Using VASP with r2SCAN, the basal-plane lattice thermal conductivity at 300 K, band gap and lattice parameter a were calculated for 6 crystals of space group I-42d, and the table below gives the values. Derived from the formula alone, the mean atomic mass is not a calculated result.

| crystal | basal-plane lattice thermal conductivity at 300 K (W/(m K)) | band gap (eV) | mean atomic mass (u) | a (Å) |
|---|---|---|---|---|
| MgHgTe2 | 1.05 | 1.23 | 120.02 | 6.501 |
| MgHgS2 | 1.34 | 1.70 | 72.25 | 5.772 |
| GaAlAs2 | 39.76 | 1.79 | 61.64 | 5.671 |
| Mg2SeS | 14.48 | 3.64 | 39.91 | 5.798 |
| GaAlP2 | 44.86 | 1.92 | 39.66 | 5.462 |
| GaAlN2 | 95.72 | 3.43 | 31.18 | 4.434 |

On the whole, a higher basal-plane lattice thermal conductivity at 300 K goes with a smaller lattice parameter a in this table. For Mg2SeS and MgHgS2 the tendency does not hold. With 14.48 W/(m K), the basal-plane lattice thermal conductivity at 300 K of Mg2SeS is higher than the 1.34 W/(m K) of MgHgS2, yet its lattice parameter a, 5.798 Å, is larger than 5.772 Å.